Calculated elastic constant C12, Grüneisen parameter and c-axis thermal expansion coefficient at 300 K of crystals that contain gallium

The table below gives the elastic constant C12, Grüneisen parameter and c-axis thermal expansion coefficient at 300 K of 9 crystals that contain gallium, all calculated with PET-OMAD-S in UPET.

| crystal | structure | C12 (GPa) | Grüneisen parameter at 300 K | c-axis thermal expansion coefficient at 300 K (×10⁻⁶/K) |
|---|---|---|---|---|
| SrGaSnH | P3m1 | 28.72 | 1.31 | 24.89 |
| GaInAsP | R3m | 41.97 | 0.64 | 4.33 |
| Li3Ga2 | R-3m | 17.97 | 1.38 | 32.93 |
| GaBP2 | R3m | 60.55 | 0.76 | 1.19 |
| SrGa2 | P6/mmm | 25.61 | 1.73 | 22.95 |
| Ga2AsP | P3m1 | 51.05 | 0.78 | 11.51 |
| GaBAs2 | R3m | 47.66 | 0.81 | 4.65 |
| GaAlN2 | P4/mmm | 18.85 | 1.95 | 11.18 |
| AlGa3P4 | P3m1 | 54.61 | 0.68 | 3.98 |

Of all the crystals here, GaAlN2 has the largest Grüneisen parameter (1.95) and GaInAsP the smallest (0.64). On the whole, crystals with a higher elastic constant C12 have a smaller Grüneisen parameter, though not without exceptions.

The trend breaks down for GaBP2 and GaInAsP. Although GaBP2 has the higher elastic constant C12 of the two (60.55 GPa and 41.97 GPa), its Grüneisen parameter is larger than that of GaInAsP (0.76 and 0.64). The mean Grüneisen parameter is 0.72 for the 4 crystals that contain phosphorus and 1.44 for all the others.